Calculated band gap, mean nearest-neighbour distance and maximum zone-centre phonon frequency without LO shift of crystals that contain phosphorus

The table below lists the band gap, mean nearest-neighbour distance and maximum zone-centre phonon frequency without LO shift of 15 crystals that contain phosphorus, calculated with r2SCAN in the unnamed code. The mean atomic mass is derived from the formula alone and does not come from the calculations.

| crystal | structure | mean atomic mass (u) | band gap (eV) | mean nearest-neighbour distance (Å) | max. phonon at Γ, no LO shift (cm⁻¹) |
|---|---|---|---|---|---|
| CsPH2O4 | P2_1 | 28.74 | 5.97 | 1.46 | 2954.7 |
| GaBPN | P3m1 | 31.38 | 0.73 | 1.78 | 868.2 |
| B6Sb5P | P31m | 58.72 | 0.94 | 2.13 | 687.7 |
| Al2In2P3N | Pmm2 | 48.82 | 0.49 | 2.21 | 646.4 |
| In6AsPN4 | P3m1 | 70.90 | 0.00 | 2.25 | 546.7 |
| OsP2 | Pnnm | 84.06 | 0.90 | 2.28 | 537.7 |
| In2PN | Pmn2_1 | 68.66 | 0.00 | 2.26 | 508.6 |
| CuP2 | P2_1/c | 41.83 | 1.01 | 2.21 | 491.9 |
| Al4GaAs4P | R3m | 50.83 | 1.63 | 2.43 | 440.9 |
| CaCu2P2 | I4/mmm | 45.82 | 0.00 | 2.48 | 373.5 |
| GaIn6P7 | R3m | 69.68 | 0.85 | 2.51 | 363.3 |
| ZnSnAsP | I2_12_12_1 | 72.50 | 0.75 | 2.44 | 328.2 |
| In3As2P | Imm2 | 87.55 | 0.37 | 2.59 | 310.3 |
| In6Sb3As2P | P3m1 | 102.92 | 0.00 | 2.69 | 301.7 |
| CaCuP | P6_3/mmc | 44.87 | 0.00 | 2.56 | 300.8 |

CsPH2O4 shows the highest maximum zone-centre phonon frequency without LO shift, 2954.7 cm⁻¹, whereas CaCuP shows the lowest, 300.8 cm⁻¹. Crystals with a larger mean nearest-neighbour distance tend to have a lower maximum zone-centre phonon frequency without LO shift. The tendency does not hold for OsP2 and CuP2. Although the mean nearest-neighbour distance of OsP2 is larger (2.28 Å, compared with 2.21 Å), its maximum zone-centre phonon frequency without LO shift of 537.7 cm⁻¹ is higher than the 491.9 cm⁻¹ of CuP2.